The table lists the mean nearest-neighbour distance and density of 16 crystals of two elements, as calculated with PET-OMAD-S+D3(BJ) in UPET. Unlike the other columns, the mean atomic mass follows from the formula alone.

```
crystal             mean nearest-neighbour distance (Å)  density (g/cm³)  mean atomic mass (u)
SnSe2 (rutile)                                    2.642            5.803                 92.22
RuO4 (C2/c)                                       1.689            3.691                 33.01
SeF4 (P2_12_12_1)                                 1.776            3.234                 30.99
ZnO (zinc blende)                                 1.960            5.833                 40.69
SiO2 (Pccn)                                       1.613            2.439                 20.03
Ta3N5 (Imm2)                                      2.001           11.472                 76.61
Sb2Te3 (R-3m)                                     3.001            7.023                125.26
SiGe2 (Pmn2_1)                                    2.384            4.540                 57.78
SiO2 (Ima2)                                       1.616            1.891                 20.03
KF (rock salt)                                    2.615            2.698                 29.05
SnO2 (Fddd)                                       1.922            3.724                 50.24
ZnS (zinc blende)                                 2.298            4.331                 48.72
BeSe (zinc blende)                                2.198            4.469                 43.99
AgI (rock salt)                                   2.945            7.635                117.39
CuBr (zinc blende)                                2.390            5.665                 71.72
InSb (zinc blende)                                2.787            5.891                118.29
```

In general, the mean atomic mass is higher where the mean nearest-neighbour distance is larger. Not all crystals follow this pattern. For KF, the mean nearest-neighbour distance is 2.615 Å and thus larger than the 1.922 Å of SnO2, while the mean atomic mass of KF (29.05 u) is lower than that of SnO2 (50.24 u). Although the mean nearest-neighbour distance is almost equal for SnSe2 (2.642 Å) and KF (2.615 Å), the mean atomic mass differs clearly, at 92.22 u against 29.05 u.